The following table holds results for 17 crystals of space group P3m1, namely their formation energy, volume per atom and band gap. These were computed with r2SCAN in GPAW.

| crystal | formation energy (eV/atom) | volume per atom (Å³) | band gap (eV) |
|---|---|---|---|
| ScGaN2 | -1.19 | 12.99 | 2.586 |
| GaAlP2 | -0.62 | 20.59 | 1.842 |
| HfSi5C6 | -0.22 | 11.27 | 1.306 |
| ZrSi5C6 | -0.21 | 11.31 | 1.165 |
| Zn3Cd3Te5S | -0.58 | 29.93 | 0.918 |
| AlBP2 | -0.31 | 16.01 | 0.793 |
| SiGe11 | 0.01 | 22.63 | 0.481 |
| CuAgAu4Sn6 | -0.08 | 22.30 | 0.000 |
| Zr3Mo3C2N4 | -0.73 | 11.41 | 0.000 |
| HfTi2W3N6 | -0.92 | 10.21 | 0.000 |
| ZrHfSiN3 | -1.10 | 10.50 | 0.000 |
| IrPbAsP | -0.06 | 24.95 | 0.000 |
| VSiC2 | -0.14 | 10.87 | 0.000 |
| RuMoCN | 0.02 | 10.06 | 0.000 |
| Ta2NbMoC2 | -0.56 | 13.53 | 0.000 |
| CuAgAuSn | 0.07 | 19.77 | 0.000 |
| Al3NiPt | -0.84 | 14.85 | 0.000 |

The values in the table do not show any clear tendency linking the volume per atom with the formation energy. The calculations describe the crystals as given, but they do not establish that all of them can be made. Some have so far existed only on paper.